### A table of effective hole mass and bulk modulus for crystals of space group C2/m that contain oxygen

The table below lists the effective hole mass and bulk modulus of 11 crystals of space group C2/m that contain oxygen, all calculated with PBEsol in the unnamed plane-wave code.

```
crystal,hole mass (mₑ),bulk modulus (GPa)
Na2Al3AgO6,1.06,146.84
SiGe3O8,1.27,244.30
Al2GaInCu4O8,1.05,164.26
SrCaO4,1.29,79.79
Ca2MgHg3O6,1.23,82.42
CaMg2Hg3O6,1.24,91.51
Li3AlGa2O6,1.54,137.50
Li3Al2GaO6,1.32,142.42
LaY2Cu3O6,1.79,121.52
SrCa4O5,0.82,109.13
LuGaO3,1.15,140.36
```

Within this set, the effective hole mass and the bulk modulus do not follow each other in any clear way. With 244.30 GPa, SiGe3O8 shows the highest bulk modulus of the set, whereas SrCaO4, at 79.79 GPa, shows the lowest bulk modulus.